## Calculated change in volume per atom and distance to the site's neighbours for point defects in crystals that contain palladium

Here, 7 point defects in crystals that contain palladium are listed with their change in volume per atom and distance to the site's neighbours. Each value was computed with PBEsol in VASP.

| crystal | crystal structure | defect | change in volume (%) | mean distance to neighbours (Å) |
|---|---|---|---|---|
| SrPd2 | cubic Laves | 25% Ba | 1.31 | 3.2885 |
| TiPdSi2 | P2_1/m | 25% Nb | 0.40 | 2.6445 |
| PdTeSe | P3m1 | Br-doped, cell of 27 atoms | −0.06 | 2.6298 |
| AuPd2Sn2 | P3m1 | Al-doped, cell of 30 atoms | −1.47 | 2.5986 |
| MnNi6Pd | P4/mmm | 8.33% Zn | 1.23 | 2.5036 |
| Rb2Pd3Se4 | Fddd | Ni-doped, cell of 36 atoms | −0.88 | 2.3208 |
| PdSeS | P2_12_12_1 | 12.5% N | −6.76 | 2.0253 |

In most cases, a larger change in volume per atom goes with a larger distance to the site's neighbours. One exception can be seen when MnNi6Pd with 8.33% Zn is compared with Br-doped PdTeSe. MnNi6Pd with 8.33% Zn has the larger change in volume per atom, 1.23 % against −0.06 %. But its distance to the site's neighbours is smaller, 2.5036 Å against 2.6298 Å.